## Density and minimum direct gap in crystals of space group Fm-3m

For 15 crystals of space group Fm-3m, the density and minimum direct gap given below were calculated with rev-vdW-DF2 using CP2K.

| crystal | density (g/cm³) | minimum direct gap (eV) |
|---|---|---|
| Sr2TaGaO6 | 6.939 | 4.08 |
| Sr2TaInO6 | 6.788 | 4.04 |
| Sr2ZnWO6 | 6.782 | 3.21 |
| Sr2TaAlO6 | 6.667 | 3.72 |
| Tl2SiF6 | 5.913 | 4.82 |
| Cs2AlAgF6 | 5.088 | 3.46 |
| Li3Bi | 4.962 | 1.08 |
| Cs2CuBiCl6 | 4.262 | 1.54 |
| Rb2PdF6 | 4.102 | 2.20 |
| Cs2AlCuCl6 | 3.792 | 0.39 |
| Cs2YCuCl6 | 3.733 | 2.53 |
| Li3Sb | 3.347 | 2.30 |
| K3Bi | 3.332 | 0.21 |
| K2CuBiCl6 | 3.328 | 1.65 |
| Li3As | 2.758 | 2.34 |

Crystals with a higher density generally have a larger minimum direct gap. The tendency does not hold for Li3Bi and Li3As: the density of Li3Bi is higher (4.962 g/cm³ against 2.758 g/cm³), while its minimum direct gap is smaller (1.08 eV against 2.34 eV).

Cs2CuBiCl6 and Cs2YCuCl6 also depart from the tendency: Cs2CuBiCl6 has the higher density (4.262 g/cm³ against 3.733 g/cm³), yet its minimum direct gap is smaller (1.54 eV against 2.53 eV). Sr2TaGaO6 has the highest density in the table, at 6.939 g/cm³, and Li3As the lowest, at 2.758 g/cm³.

Calculations of this kind do not show whether all of these crystals can be made, and some exist only on paper.